### Maximum atomic spin moment and gap between filled and empty levels across a set of point defects in crystals that contain oxygen

Using HLE17 calculations run in VASP, the maximum atomic spin moment and gap between filled and empty levels were determined for 15 point defects in crystals that contain oxygen. The results are shown below. The geometries were taken from an earlier relaxation with r2SCAN.

```
crystal    crystal structure                        defect  max. spin moment of an atom (μB)  gap between filled and empty levels (eV)
BaGeB2O6                 R-3    Ga-doped, cell of 70 atoms                               0.1                                     0.000
MgTiO3                   R3c    In-doped, cell of 40 atoms                               0.2                                     0.000
LaCuO2                  R-3m                        25% Cd                               0.2                                     0.360
TiO2                I4_1/amd    Mg-doped, cell of 30 atoms                               0.2                                     0.000
Sr2NbAlO6              Fm-3m    Ge-doped, cell of 40 atoms                               0.2                                     0.000
SiO2                  rutile                       6.25% H                               0.2                                     0.999
CdSiSnO5                C2/c    Al-doped, cell of 32 atoms                               0.3                                     0.051
ScNbO4                  P2/c    Sn-doped, cell of 48 atoms                               0.3                                     0.000
PtO2                    Pnnm  Pt vacancy, cell of 23 atoms                               0.4                                     0.000
SrO2                    Cmcm     Y-doped, cell of 36 atoms                               0.5                                     2.199
CaWO4                 I4_1/a                        25% Bi                               0.5                                     0.000
SrHfO3                I4/mcm                        25% Ta                               0.6                                     0.000
Ag3SeNO3                 R3c    Ge-doped, cell of 32 atoms                               0.8                                     0.277
Ni2SiO4               spinel                       12.5% C                               1.6                                     0.914
WO3                   P4/nmm                        25% Fe                               1.7                                     0.000
```

Comparing the maximum atomic spin moment with the gap between filled and empty levels across the table reveals no clear trend. The two ends of the range in maximum atomic spin moment are marked by WO3 with 25% Fe, with 1.7 μB, and by Ga-doped BaGeB2O6, with 0.1 μB.